### Effective electron mass and band gap of crystals that contain oxygen

Values: effective electron mass and band gap of 8 crystals that contain oxygen, obtained from PBE calculations run in VASP. Structures: relaxed with r2SCAN before these calculations. No calculation is needed for the mean atomic mass: the formula gives it.

| crystal | structure | mean atomic mass (u) | electron mass (mₑ) | band gap (eV) |
|---|---|---|---|---|
| HfSi2SnO8 | I-4 | 40.11 | 0.462 | 3.07 |
| Ba3Ti2SnO9 | Cmm2 | 51.36 | 1.130 | 2.44 |
| BaAu2O4 | I4_1/a | 85.04 | 2.049 | 1.50 |
| WPb2TeO8 | I-4 | 71.15 | 1.415 | 2.49 |
| HfSiO4 | Fmmm | 45.10 | 0.761 | 4.26 |
| Hf2Pb3O7 | I4/mmm | 90.88 | 0.404 | 2.12 |
| Ba2HfTiO6 | P4/mmm | 59.70 | 0.668 | 2.34 |
| LuScSi2O7 | C2 | 35.28 | 2.218 | 4.67 |

In most pairs of crystals, the one with the larger band gap has the lower mean atomic mass. The trend fails for WPb2TeO8 against Ba3Ti2SnO9. With the larger band gap (2.49 eV against 2.44 eV), WPb2TeO8 has the higher mean atomic mass (71.15 u against 51.36 u). Of all entries, LuScSi2O7 has the largest band gap, at 4.67 eV, while BaAu2O4 has the smallest, at 1.50 eV.